# Table of densities of states near the Fermi level for a set of crystals of three elements

The table below lists the densities of states near the Fermi level of 7 crystals of three elements, as calculated with r2SCAN+rVV10 in VASP 6.6.1. The geometries were not relaxed in the present calculations. They had been relaxed earlier with PBEsol. It should be stated that the mean atomic mass follows from the formula alone and is not a calculated quantity.

```
crystal   structure  DOS within 0.2 eV of the Fermi level (states/eV per atom)  mean atomic mass (u)
AuBiTe4        P2/m                                                       0.33                152.72
PdPt3Si4         Pm                                                       0.22                100.50
In3BAs4         R3m                                                       0.05                 81.87
VW2Si6         Immm                                                       0.29                 65.24
Ta2CrSi6       C222                                                       0.37                 64.71
ZrCoSi2      Pmn2_1                                                       0.42                 51.58
NbCr4N5        Immm                                                       0.20                 37.09
```

No clear relation between mean atomic mass and density of states near the Fermi level is apparent in this table. Among all entries, the density of states near the Fermi level is highest for ZrCoSi2, with 0.42 states/eV per atom, and lowest for In3BAs4, with 0.05 states/eV per atom. The 4 crystals that contain silicon have a mean density of states near the Fermi level of 0.33 states/eV per atom, compared with 0.19 states/eV per atom for the others.